**Calculated gap between filled and empty levels and maximum atomic spin moment for point defects in crystals that contain hafnium**

Let us work through a set of 7 point defects in crystals that contain hafnium. Their gap between filled and empty levels and maximum atomic spin moment were calculated with VASP 6.6.1 at the PBE0 level and are listed below. All crystal structures were first relaxed with r2SCAN, and the calculations were then done on those structures.

```
crystal     crystal structure                             defect  gap between filled and empty levels (eV)  max. spin moment of an atom (μB)
ZrHfGe2O8                 I-4                           12.5% Ga                                     0.000                               0.1
HfSiC2                   P3m1         As-doped, cell of 32 atoms                                     1.069                               0.1
Hf3SiO8                  Immm         Sb-doped, cell of 48 atoms                                     1.512                               0.3
Zr2HfTiO8                C222                            12.5% N                                     2.884                               0.5
HfSnO4                   Pmma                            6.25% N                                     3.594                               0.6
HfTiO4               P2_12_12       Hf vacancy, cell of 23 atoms                                     2.586                               0.7
ZrHfTiGeO8                I-4  Cu interstitial, cell of 25 atoms                                     2.569                               0.9
```

There is a clear tendency here: where the gap between filled and empty levels is larger, the maximum atomic spin moment is usually larger too. An exception appears with Zr2HfTiO8 with 12.5% N and the Cu interstitial in ZrHfTiGeO8. Although Zr2HfTiO8 with 12.5% N has the larger gap between filled and empty levels (2.884 eV against 2.569 eV), its maximum atomic spin moment of 0.5 μB is smaller than the 0.9 μB of the Cu interstitial in ZrHfTiGeO8. If we pick out the 3 crystals that contain titanium, their mean gap between filled and empty levels is 2.680 eV, compared with 1.544 eV for the remaining ones.